## Values of ionisation energy and band gap for films that contain oxygen

This table covers 18 films that contain oxygen. For each crystal it gives ionisation energy and band gap, as calculated with SCAN in VASP. Relaxation of the structures was done separately, with r2SCAN.

```
crystal         crystal structure    film  ionisation energy (eV)  band gap (eV)
ZrTiO4(001)                  P2_1  15.3 Å                    4.09          2.841
Ta2O5(010)                   Cmmm  19.7 Å                    5.91          1.320
NaHO(010)                  P2_1/m   8.4 Å                    4.48          3.229
HfGeO4(10-10)              P6_3mc   5.2 Å                    5.92          1.488
NaIO4(001)                 I4_1/a  14.7 Å                    8.70          2.565
Al2Ge2O7(001)                C2/c   4.6 Å                    6.87          3.915
TiO2(010)                    Pbca   4.6 Å                    8.47          3.779
Al2SiGeO7(010)                 Cm   7.8 Å                    7.70          3.531
LaLuO3(11-20)                P3m1   7.5 Å                    4.33          3.233
PbO2(001)                  rutile   5.1 Å                    6.65          0.438
K2HBrO(100)                P2_1/m   6.3 Å                    4.71          3.940
Ga2O3(0001)                  R-3c   9.0 Å                    7.07          3.397
BiVO4(001)                 I4_1/a   8.7 Å                    7.52          2.197
BaTeO3(001)                P2_1/m  20.3 Å                    5.30          3.028
V2CdO6(010)                  C2/m   3.6 Å                    7.63          2.874
AgReO4(001)                I4_1/a  11.3 Å                    7.36          2.178
ZrHfTi2O8(100)               Imm2  10.1 Å                    7.44          2.030
NaReO4(101)                I4_1/a   9.8 Å                    7.45          4.088
```

No clear link between the band gap and the ionisation energy appears in these data. For ZrTiO4(001) the band gap is 2.841 eV, close to the 2.874 eV of V2CdO6(010). The ionisation energy of ZrTiO4(001), 4.09 eV, differs clearly from the 7.63 eV of V2CdO6(010).